This table covers 9 point defects in crystals that contain sodium. It shows distance to the site's neighbours and change in volume per atom. Each value is a PET-OMat-S+D3(BJ) result from UPET.

| crystal | crystal structure | defect | mean distance to neighbours (Å) | change in volume (%) |
|---|---|---|---|---|
| NaBiCl2F2 | P4mm | S-doped, cell of 24 atoms | 3.108 | -0.240 |
| K3NaS2O8 | P-3m1 | Cs-doped, cell of 42 atoms | 2.788 | 3.366 |
| NaAlH2CO5 | Imma | P-doped, cell of 40 atoms | 1.764 | 3.227 |
| K2NaCl3 | P-3m1 | 16.7% Se, +1.5% biaxial strain in the (0001) plane | 3.315 | 3.615 |
| NaYCo4O8 | F-43m | Mn-doped, cell of 28 atoms | 1.948 | 1.425 |
| Na14Mn2O9 | P-3 | H-doped, cell of 25 atoms | 2.605 | 3.945 |
| Na3Sb | P6_3/mmc | Ge-doped, cell of 24 atoms | 3.197 | -0.803 |
| Na2SO4 | Fddd | 25% V | 1.733 | 3.944 |
| NaNO3 | R32 | P-doped, cell of 45 atoms | 1.490 | 1.370 |

Compare change in volume per atom with distance to the site's neighbours. No clear pattern emerges in this table. A mean distance to the site's neighbours of 2.055 Å holds for the 6 crystals that contain oxygen. The remaining crystals average 3.207 Å. At the top of the range is K2NaCl3 with 16.7% Se, with the largest distance to the site's neighbours: 3.315 Å. At the bottom is P-doped NaNO3, with 1.490 Å.